This table lists 13 crystals of four elements with their Young's modulus and transverse speed of sound. All values were calculated with MACE-MPA-0 in MACE.

| crystal | structure | Young's modulus (GPa) | transverse speed of sound (km/s) |
|---|---|---|---|
| Cs2GaAuI6 | P4/mmm | 21 | 1.237 |
| Rb2KAuO | P4/mmm | 25 | 1.519 |
| ScInCdSe4 | P222 | 28 | 1.553 |
| NiCu4PdSn2 | Pmm2 | 107 | 2.042 |
| Cd2SeSO8 | Amm2 | 59 | 2.264 |
| Ta4Co2WMo | P4/mmm | 235 | 2.425 |
| Ni3IrSi2Ge2 | Pm | 180 | 2.821 |
| Ca3Ti2SnO9 | Amm2 | 88 | 3.073 |
| MnFeNiCu | Pmmm | 196 | 3.087 |
| ZrNbCrN3 | Imm2 | 193 | 3.153 |
| Lu2TaNbO8 | Immm | 213 | 3.203 |
| ZrHfNi4Si4 | Cmmm | 204 | 3.260 |
| Si6GeSnC6 | R3m | 209 | 4.454 |

A higher transverse speed of sound usually goes with a higher Young's modulus in this table, with some exceptions. One exception is ZrNbCrN3: its transverse speed of sound is higher than that of Ta4Co2WMo (3.153 km/s against 2.425 km/s), yet its Young's modulus is lower, at 193 GPa against 235 GPa. Averaged over the 3 crystals that contain silicon, the Young's modulus is 198 GPa, against 116 GPa for the rest.